**Worked example: band gap and effective hole mass of crystals that contain caesium**

The band gap and effective hole mass of 12 crystals that contain caesium were calculated with r2SCAN. The program was VASP 6.6.1. The results are in the table. The structures used here come from an earlier relaxation with PBEsol.

| crystal | structure | band gap (eV) | hole mass (mₑ) |
|---|---|---|---|
| CsCSN | Pnma | 4.6 | 4.005 |
| Cs2YAgCl6 | Fm-3m | 4.5 | 0.926 |
| Cs4Au6S5 | P31m | 2.6 | 2.913 |
| Cs2InBiF6 | Fm-3m | 2.2 | 0.341 |
| CsSnBr2Cl | Pmmm | 2.0 | 0.364 |
| CsSnI2Cl | Pmmm | 1.8 | 0.340 |
| Cs2TiCu2Se4 | P4_2/mcm | 1.5 | 0.971 |
| Cs2CuBiF6 | Fm-3m | 1.4 | 1.359 |
| Cs2TiAg2Te4 | P4_2/mcm | 1.1 | 0.408 |
| Cs2Ge2I3Cl3 | P-4m2 | 0.5 | 0.048 |
| Cs2Au2I5Cl | I4mm | 0.4 | 0.155 |
| Cs2InTlH6 | Fm-3m | 0.4 | 0.236 |

The band gap and the effective hole mass mostly rise together. A crystal with a larger band gap usually has a larger effective hole mass. The trend fails for Cs2InBiF6 and Cs2CuBiF6. Their band gap values are 2.2 eV and 1.4 eV. Their effective hole mass values are 0.341 mₑ and 1.359 mₑ. The effective hole mass of Cs2InBiF6 is smaller, although its band gap is larger. Compare CsSnI2Cl and Cs2TiAg2Te4 as well. The band gap is 1.8 eV for CsSnI2Cl and 1.1 eV for Cs2TiAg2Te4. The larger band gap thus belongs to CsSnI2Cl. Even so, the effective hole mass of CsSnI2Cl (0.340 mₑ) is smaller than that of Cs2TiAg2Te4 (0.408 mₑ). Take the 3 crystals that contain iodine. Their band gap is 0.9 eV on average. The remaining crystals average 2.3 eV.